# Work function and density of states near the Fermi level across a set of films that contain titanium

This section collects the work function and density of states near the Fermi level of 10 films that contain titanium. Every value was obtained from PBE calculations carried out in CP2K. Structural relaxation had been carried out with PBEsol before the properties were calculated.

| crystal | crystal structure | film | work function (eV) | DOS within 0.2 eV of the Fermi level (states/eV per atom) |
|---|---|---|---|---|
| TiIrO4(100) | Cmmm | 9.6 Å | 5.810 | 0.623 |
| TiTaRu2(110) | P4/mmm | 8.7 Å | 4.625 | 0.733 |
| TiTa3Nb2(010) | – | 14 Å, Ti at the surface | 4.615 | 1.510 |
| TiAl2(001) | I4_1/amd | 12.1 Å | 4.434 | 0.471 |
| TiTaSi2Ge2(100) | C2 | 8.5 Å | 4.405 | 0.582 |
| TiRh(11-20) | WC type | 5.7 Å | 3.935 | 1.055 |
| TiNbAlC(10-10) | P-3m1 | 13.3 Å | 3.729 | 0.554 |
| Hf2TiC3(10-10) | P-3m1 | 5.5 Å | 3.677 | 0.508 |
| TiTa2Nb2N5(100) | C2/m | 6.9 Å | 3.269 | 0.431 |
| TiN(110) | rock salt | 13.4 Å | 3.068 | 0.413 |

The two ends of the range in density of states near the Fermi level are marked by TiTa3Nb2(010), with 1.510 states/eV per atom, and by TiN(110), with 0.413 states/eV per atom. In these crystals, a higher density of states near the Fermi level generally goes along with a larger work function. A counterexample is provided by TiTa3Nb2(010), whose density of states near the Fermi level of 1.510 states/eV per atom is higher than the 0.623 states/eV per atom of TiIrO4(100), while its work function of 4.615 eV is smaller than that of TiIrO4(100), which is 5.810 eV. TiRh(11-20) and TiAl2(001) also go against the tendency. Although the density of states near the Fermi level of TiRh(11-20) is higher (1.055 states/eV per atom compared with 0.471 states/eV per atom for TiAl2(001)), its work function of 3.935 eV is smaller than the 4.434 eV found for TiAl2(001).